# Table of band gap and formation energy for crystals that contain cadmium

The table below covers 10 crystals that contain cadmium. For each one it gives the band gap and formation energy as I computed them with PBEsol in VASP.

| crystal | band gap (eV) | formation energy (eV/atom) |
|---|---|---|
| CdSnPbCl6 (P312) | 1.7 | −1.0568 |
| Na2Cd3S4 (P-43m) | 1.3 | −0.7037 |
| MgZn2Cd3Se2S4 (P3m1) | 1.3 | −0.7401 |
| Cd4Te3Se (Pmm2) | 0.5 | −0.4158 |
| Cd5HgTe6 (P31m) | 0.4 | −0.3338 |
| TiCdCu2Te4 (I-42m) | 0.3 | −0.2403 |
| Lu4CdPd (F-43m) | 0.0 | −0.4791 |
| MgZnCd2Hg2O6 (Cm) | 0.0 | −1.0912 |
| Cd2Pb2Sb3P (C2) | 0.0 | 0.1274 |
| ZnCdWO4 (Pmc2_1) | 0.0 | −1.4293 |

Cd2Pb2Sb3P has the highest formation energy in the table at 0.1274 eV/atom, and ZnCdWO4 has the lowest formation energy at −1.4293 eV/atom. The formation energy tells you little about the band gap in this table. I don't see a consistent pattern. Taking only the 3 crystals that contain zinc, the average formation energy is −1.0869 eV/atom. The remaining crystals average −0.4432 eV/atom.

Keep in mind that PBEsol tends to give band gaps smaller than measured.